# Minimum direct gap and formation energy for crystals of space group R-3m

Listed below are 14 crystals of space group R-3m. For each, the minimum direct gap and formation energy were calculated with PBEsol, using VASP.

```
crystal     minimum direct gap (eV)  formation energy (eV/atom)
YIn4N5                        0.525                     −0.2700
LuSeF                         2.451                     −2.7625
SrMgTe2                       2.017                     −1.2468
SrMgS2                        3.062                     −1.7750
Sc4InN5                       1.327                     −1.6241
InCo3PbS2                     0.186                     −0.3601
NaLaTe2                       2.078                     −1.3605
NaP3                          0.765                      0.3085
Zr3TiO8                       2.092                     −3.3562
Ca2Ga2HgO6                    0.627                     −1.6981
Ca2AsBr                       1.499                     −1.6168
NaSbTe2                       1.030                     −0.4384
Sc2Al2GaN5                    1.509                     −1.3695
Sr3Nb2O8                      4.260                     −2.9795
```

Crystals with a higher formation energy mostly have a smaller minimum direct gap. This is a tendency, and exceptions occur. Against the trend, the minimum direct gap of SrMgTe2 is larger than that of Ca2Ga2HgO6, at 2.017 eV against 0.627 eV. This holds although the formation energy of SrMgTe2 is higher, at −1.2468 eV/atom against −1.6981 eV/atom. The mean formation energy is −2.6779 eV/atom for the 3 crystals that contain oxygen. It is −1.1377 eV/atom for the remaining crystals.